This brief covers 6 crystals of space group P6/mmm that contain boron. For each, it gives lattice parameter c, Fermi velocity, formation energy and density of states near the Fermi level. The values come from PBE calculations run in ABINIT 10.8.3.

```
crystal,c (Å),mean Fermi velocity (×10⁵ m/s),formation energy (eV/atom),DOS within 0.2 eV of the Fermi level (states/eV per atom)
VB2,3.0340,4.794,-0.74,0.4
ScB2,3.5235,5.963,-0.84,0.3
MoB2,3.3195,6.369,-0.29,0.5
NbB2,3.3265,8.055,-0.73,0.4
MgB2,3.5233,8.326,-0.13,0.2
TaB2,3.3290,8.516,-0.65,0.4
```

ScB2 has the largest lattice parameter c in the table: 3.5235 Å. VB2 has the smallest: 3.0340 Å. Sorting by density of states near the Fermi level roughly reverses the order by lattice parameter c. The crystals with a higher density of states near the Fermi level mostly show a smaller lattice parameter c. Not every pair fits. For ScB2, the density of states near the Fermi level is 0.3 states/eV per atom, higher than the 0.2 states/eV per atom of MgB2. Its lattice parameter c of 3.5235 Å is larger than the 3.5233 Å of MgB2. Down one group: VB2 3.0340 Å, NbB2 3.3265 Å, TaB2 3.3290 Å. The lattice parameter c rises at each step.